Crystals that contain iron: maximum atomic spin moment, density of states near the Fermi level and Fermi velocity

The table below covers 9 crystals that contain iron and gives the maximum atomic spin moment, density of states near the Fermi level and Fermi velocity of each. MS2 calculations in VASP 6.6.1 supply every value. The crystal structures come from an earlier relaxation with PBEsol.

| crystal | structure | max. spin moment of an atom (μB) | DOS within 0.2 eV of the Fermi level (states/eV per atom) | mean Fermi velocity (×10⁵ m/s) |
|---|---|---|---|---|
| FeCo | CsCl type | 2.905 | 0.58 | 4.7 |
| FeNi2 | I4/mmm | 2.743 | 0.59 | 4.9 |
| FeNiPt2 | P4/mmm | 3.288 | 0.63 | 4.3 |
| FeNiPdPt | Pmmm | 3.304 | 0.67 | 3.8 |
| FeCoNi2 | I-4m2 | 2.814 | 0.71 | 3.4 |
| MnFe | CsCl type | 2.640 | 0.80 | 4.1 |
| FePt | CsCl type | 3.048 | 0.93 | 4.0 |
| FePd | CsCl type | 3.129 | 0.95 | 3.6 |
| FeNi | CsCl type | 2.856 | 1.06 | 3.6 |

The Fermi velocity and the maximum atomic spin moment show no clear relation in this table. The series FeNi 2.856 μB, FePd 3.129 μB, FePt 3.048 μB replaces one element by the next one down its group, and the maximum atomic spin moment changes direction along the way. Averaged over the 3 crystals that contain platinum, the maximum atomic spin moment comes to 3.213 μB. The other crystals give a mean of 2.848 μB.